Band gap and ionisation energy of films that contain zinc

The table below has 13 films that contain zinc in it. The columns are band gap and ionisation energy. None of it is measured. It all comes from HSE06@PBE runs in GPAW. Structures first, then these numbers. The structures were relaxed with PBE.

```
crystal              crystal structure                   film  band gap (eV)  ionisation energy (eV)
ZnSnO3(001)                       C2/m                 18.0 Å            2.7                    8.99
ZnS2(001)                         Pa-3                  6.0 Å            2.5                    5.86
MgZnF4(100)                       Cmmm                 10.1 Å            6.5                   10.67
Zn2TeSe(11-20)                    P3m1                  8.4 Å            2.6                    6.07
MgZnO2(11-20)                     P3m1                  8.2 Å            3.8                    7.23
ZnSe(110)                  zinc blende                 12.2 Å            2.6                    6.39
ZnS(10-10)                      P6_3mc                 11.1 Å            2.0                    5.90
ZnO(10-10)                    wurtzite                  5.7 Å            3.0                    7.39
MgZnTe2(110)                    Pmc2_1                 11.6 Å            2.7                    6.00
ZnTe(10-10)                   wurtzite                  7.5 Å            2.5                    5.75
Zn2Cd2Hg2Te3S3(010)                  –  9 Å, S at the surface            1.2                    5.90
ZnCdO2(010)                     Pmc2_1                 18.2 Å            1.5                    6.87
MgZn2CdO4(11-20)                  P3m1                  5.0 Å            3.0                    7.10
```

For the ionisation energy, the two ends are MgZnF4(100) at 10.67 eV and ZnTe(10-10) at 5.75 eV. Now compare the band gap with the ionisation energy. A larger band gap mostly comes with a higher ionisation energy. Here's an exception. The band gap of MgZnTe2(110), 2.7 eV, is larger than the 1.5 eV of ZnCdO2(010). Even so, the ionisation energy of MgZnTe2(110) is lower: 6.00 eV, where ZnCdO2(010) has 6.87 eV. Here's another one. ZnTe(10-10) has the larger band gap, 2.5 eV against 1.2 eV for Zn2Cd2Hg2Te3S3(010). But its ionisation energy is lower: 5.75 eV against 5.90 eV. Split the table. The 4 crystals that contain tellurium have a mean ionisation energy of 5.93 eV. The others have 7.38 eV.